For 7 crystals that contain silicon, the density and volume per atom below were calculated with HSE06 in VASP 6.6.1.

| crystal | density (g/cm³) | volume per atom (Å³) |
|---|---|---|
| Ru2SiGe (Heusler) | 9.8 | 12.8 |
| TiSi2 (I4/mmm) | 4.1 | 13.9 |
| SiSn (Pmma) | 4.5 | 26.8 |
| SiGe5N8 (Pm) | 5.0 | 11.9 |
| Li2SiTe3 (Imm2) | 4.0 | 29.3 |
| Zn2Si2AsP3 (C2) | 3.7 | 19.6 |
| TiSiO4 (I-4m2) | 3.9 | 9.9 |

Knowing the density of a crystal in this table says little about its volume per atom. Density is the mean atomic mass divided by the volume per atom. With mass in u and volume in Å³, multiplying by 1.6605 gives g/cm³. The highest density belongs to Ru2SiGe, the lowest to Zn2Si2AsP3.